### Calculated change in volume per atom and gap between filled and empty levels for point defects in crystals that contain sulfur

The table below lists the change in volume per atom and gap between filled and empty levels of 11 point defects in crystals that contain sulfur. All values were calculated with HSE06 in the unnamed plane-wave code.

| crystal | crystal structure | defect | change in volume (%) | gap between filled and empty levels (eV) |
|---|---|---|---|---|
| AgCSN | Pnnm | 25% Se | 2.769 | 3.2 |
| AlAgS2 | P3m1 | 25% Se | 4.044 | 2.2 |
| ZnS | P6_3mc | Ti-doped, cell of 32 atoms | 1.247 | 1.5 |
| CdS | wurtzite | Sn-doped, cell of 48 atoms | 1.228 | 1.2 |
| Ag2HgSnSe2S2 | C2 | 12.5% Au | −0.185 | 0.9 |
| Al4SeC2S | I-4 | Sb-doped, cell of 64 atoms | 0.956 | 0.6 |
| ZnCu2GeS4 | Pmn2_1 | Ga-doped, cell of 32 atoms | −0.023 | 0.0 |
| Zn3Cd2Se4S | R3m | In-doped, cell of 40 atoms | 0.995 | 0.0 |
| Cu3AsS4 | Pmn2_1 | N-doped, cell of 32 atoms | −3.154 | 0.0 |
| ZnAlPS | R3m | Ga-doped, cell of 64 atoms | 0.247 | 0.0 |
| BaLaAlS4 | P2_1/m | Si-doped, cell of 28 atoms | −1.119 | 0.0 |

Splitting the table into the 3 crystals that contain silver and the rest gave a mean gap between filled and empty levels of 2.1 eV for the first group and 0.4 eV for the second. I found that a larger gap between filled and empty levels usually went together with a larger change in volume per atom. An exception to this was Ag2HgSnSe2S2 with 12.5% Au: its gap between filled and empty levels (0.9 eV) was larger than that of In-doped Zn3Cd2Se4S (0.0 eV), but its change in volume per atom (−0.185 %) was smaller than that of In-doped Zn3Cd2Se4S (0.995 %).